Bulk modulus, maximum zone-centre phonon frequency without LO shift and volume per atom of crystals that contain arsenic

UPET 0.3.1 was used to calculate the bulk modulus, maximum zone-centre phonon frequency without LO shift and volume per atom of 9 crystals that contain arsenic with PET-MAD-S 1.6, and the results were entered in the table.

<table>
<tr><th>crystal</th><th>bulk modulus (GPa)</th><th>max. phonon at Γ, no LO shift (cm⁻¹)</th><th>volume per atom (Å³)</th></tr>
<tr><td>Ga2In3As2P3 (Imm2)</td><td>63.9</td><td>345</td><td>24.425</td></tr>
<tr><td>Al4Sb3As (P3m1)</td><td>55.1</td><td>352</td><td>27.861</td></tr>
<tr><td>Al3Ga4Sb3As4 (R3m)</td><td>58.5</td><td>366</td><td>25.485</td></tr>
<tr><td>Al2Ga3SbAs4 (R3m)</td><td>61.2</td><td>372</td><td>24.120</td></tr>
<tr><td>Ta2Nb2AsP3 (C2)</td><td>167.6</td><td>376</td><td>16.250</td></tr>
<tr><td>Al2InAsP2 (Imm2)</td><td>70.5</td><td>414</td><td>22.945</td></tr>
<tr><td>Ca2Li2AsP (Pmm2)</td><td>46.7</td><td>457</td><td>20.586</td></tr>
<tr><td>In8AsN7 (Cm)</td><td>119.9</td><td>578</td><td>16.820</td></tr>
<tr><td>Sc4AsN3 (Cm)</td><td>80.9</td><td>591</td><td>17.129</td></tr>
</table>

The table showed a tendency for crystals of higher bulk modulus to have a smaller volume per atom. An exception was Ga2In3As2P3: its bulk modulus of 63.9 GPa was higher than the 46.7 GPa of Ca2Li2AsP, yet its volume per atom, 24.425 Å³, was larger than that of Ca2Li2AsP, 20.586 Å³.

A mean bulk modulus of 61.3 GPa was found for the 4 crystals that contain aluminium, compared with 95.8 GPa for the remainder. The bulk modulus ranged from 46.7 GPa for Ca2Li2AsP to 167.6 GPa for Ta2Nb2AsP3.